Summary of defect formation energy and maximum shift of a host atom across point defects in crystals that contain copper

Calculated defect formation energy and maximum shift of a host atom for 10 point defects in crystals that contain copper are tabulated here. Method: MACE-MPA-0, program: MACE 0.3.16.

```
crystal	crystal structure	defect	defect formation energy (eV)	max. shift of a host atom (Å)
Al3Cu2	P-3m1	Al-on-Cu antisite, cell of 30 atoms	1.0	0.12
MnCuAs	P4/nmm	As vacancy, cell of 23 atoms	1.4	0.40
Ba2CuHgO4	P4/mmm	Cu-on-Hg antisite, cell of 32 atoms	0.0	0.22
TaAlCu	Amm2	Al vacancy (next to 2 Al, 4 Cu and 6 Ta), cell of 35 atoms	2.6	0.17
TiAlCu6	Pmm2	Cu-on-Al antisite, cell of 32 atoms	0.9	0.03
Al3CuPt	P3m1	N interstitial, cell of 31 atoms	-0.4	0.33
CuPd2Sn	P4/mmm	Cu-on-Sn antisite, cell of 32 atoms	0.5	0.09
Al3CuRu	I4mm	H interstitial, cell of 26 atoms	0.6	0.29
Ti2AlCu	Pmmm	Cu-on-Al antisite, cell of 32 atoms	0.7	0.03
Cu3SbSe4	I-42m	Cu-on-Sb antisite, cell of 32 atoms	0.5	0.22
```

Across these entries the maximum shift of a host atom and the defect formation energy vary without a clear pattern between them. The Al vacancy in TaAlCu has the highest defect formation energy (2.6 eV), the N interstitial in Al3CuPt the lowest (-0.4 eV).